### Results for sheets that contain yttrium: density of states near the Fermi level, work function and energy above the bulk

The table lists the density of states near the Fermi level, work function and energy above the bulk of 6 sheets that contain yttrium, calculated with PBE+D3(BJ) in VASP 6.6.1.

```
crystal          form  DOS within 0.2 eV of the Fermi level (states/eV per atom)  work function (eV)  energy above the bulk (J/m²)
YCBr     single layer                                                      0.267                4.55                           0.3
YNbSe4   single layer                                                      0.158                5.68                           0.5
YCl          2 layers                                                      1.593                4.77                           0.2
YScCl2       2 layers                                                      1.086                4.53                           0.3
LaYTe6       2 layers                                                      0.237                4.85                           0.4
YCI      single layer                                                      0.283                4.37                           0.3
```

There is an inverse tendency: where the density of states near the Fermi level is higher, the energy above the bulk is usually lower.